**Formation energy and density of states near the Fermi level of crystals of space group I4/mmm**

Here we list 10 crystals of space group I4/mmm together with their formation energy and density of states near the Fermi level. The values are results of r2SCAN calculations that we run in VASP 6.6.1. The formula gives the mean atomic mass, so no calculation enters it.

| crystal | mean atomic mass (u) | formation energy (eV/atom) | DOS within 0.2 eV of the Fermi level (states/eV per atom) |
|---|---|---|---|
| BeCu2S2 | 40.0 | 0.239 | 0.242 |
| Ag8Au | 117.8 | -0.029 | 0.248 |
| AgAu3 | 174.7 | -0.058 | 0.262 |
| AlAg8 | 98.9 | -0.016 | 0.263 |
| CdCu2S2 | 60.7 | -0.206 | 0.273 |
| CaCu2Sn2 | 80.9 | -0.302 | 0.320 |
| BaAg2Ge2 | 99.7 | -0.365 | 0.352 |
| Al3Ru4Mo | 72.6 | -0.642 | 0.354 |
| TiMo8 | 90.6 | -0.085 | 0.493 |
| VRh8 | 97.1 | -0.191 | 1.029 |

Crystals with a higher formation energy mostly have a lower density of states near the Fermi level. One departure is seen for TiMo8, whose formation energy of -0.085 eV/atom is higher than the -0.302 eV/atom of CaCu2Sn2, while its density of states near the Fermi level of 0.493 states/eV per atom is higher than the 0.320 states/eV per atom of CaCu2Sn2. The table places VRh8 at one end of the density of states near the Fermi level range, with 1.029 states/eV per atom, and BeCu2S2 at the other, with 0.242 states/eV per atom.